Here we have 10 crystals of space group R3 that contain oxygen. For each one, the effective hole mass, density and lattice parameter a were calculated with PBE in SIESTA.

| crystal | hole mass (mₑ) | density (g/cm³) | a (Å) |
|---|---|---|---|
| ScAl2GaO6 | 1.2 | 4.486 | 5.04 |
| ZrHfCd2O6 | 1.6 | 7.176 | 5.66 |
| KLiTa2O6 | 1.6 | 6.564 | 5.61 |
| Sc2AlGaO6 | 1.7 | 4.383 | 5.17 |
| MgHf2ZnO6 | 1.7 | 7.625 | 5.34 |
| AlGa2InO6 | 1.7 | 5.933 | 5.18 |
| ScAlGaInO6 | 1.8 | 5.281 | 5.21 |
| LuSc2AlO6 | 2.0 | 5.555 | 5.32 |
| YAlIn2O6 | 2.1 | 5.848 | 5.47 |
| Mg2SiSnO6 | 2.1 | 4.616 | 5.13 |

The density and the lattice parameter a tend to move together. A higher density usually comes with a larger lattice parameter a. There can be exceptions. Compare MgHf2ZnO6 with KLiTa2O6. The density is 7.625 g/cm³ for MgHf2ZnO6 and 6.564 g/cm³ for KLiTa2O6. The lattice parameter a is 5.34 Å for MgHf2ZnO6 and 5.61 Å for KLiTa2O6. So here the trend breaks, since the lattice parameter a of MgHf2ZnO6 is smaller.

With PBE, volumes are usually a bit larger than measured. The densities are therefore slightly low. One caveat: these calculations say nothing about whether each crystal can be made. Some are only known on paper.